This table covers 7 crystals that contain tantalum. It shows band gap and effective hole mass. These were computed with rev-vdW-DF2, using CP2K. Before these calculations, the structures had been relaxed with r2SCAN. The mean atomic mass is not a calculated result. It follows from the formula.

```
crystal	band gap (eV)	hole mass (mₑ)	mean atomic mass (u)
Sr2TaAlO6 (P4/mmm)	1.16	1.262	48
TaCu3S4 (P-43m)	1.93	0.786	62
TaCu3SeS3 (R3m)	1.82	0.720	68
TaCu3Se2S2 (Cmm2)	1.71	0.643	74
TaCu3Se3S (R3m)	1.64	0.616	80
TaCu3Se4 (P-43m)	1.61	0.616	86
Ta3NbN4 (C2)	0.51	0.178	86
```

The effective hole mass ranges from 0.178 mₑ for Ta3NbN4 to 1.262 mₑ for Sr2TaAlO6. Crystals with a larger effective hole mass mostly have a lower mean atomic mass.

These results say nothing about whether each crystal can be made. Some of them exist only on paper.